For 6 films that contain silver, electron affinity and band gap were calculated with PBE0@PBE using GPAW 26.7.0. The results are tabulated below. The underlying structures come from a prior relaxation with r2SCAN.

| crystal | crystal structure | film | electron affinity (eV) | band gap (eV) |
|---|---|---|---|---|
| Ag3PS4(100) | Pmn2_1 | 3.8 Å | 2.927 | 3.5 |
| AgReO4(001) | I4_1/a | 11.6 Å | 4.402 | 4.5 |
| AgGaS2(110) | I-42d | 14.0 Å | 3.752 | 3.4 |
| AgCl(001) | rock salt | 5.5 Å | 3.720 | 3.6 |
| TlAgSe(010) | Pnma | 4.6 Å | 2.524 | 2.4 |
| BaAgAs(11-20) | P6_3/mmc | 9.0 Å | 2.503 | 1.6 |

- A larger electron affinity generally goes with a larger band gap in this set.
- An exception: the electron affinity of AgGaS2(110) is larger than that of Ag3PS4(100) (3.752 eV against 2.927 eV), whereas its band gap is smaller (3.4 eV against 3.5 eV).
- The electron affinity ranges from 2.503 eV for BaAgAs(11-20) to 4.402 eV for AgReO4(001).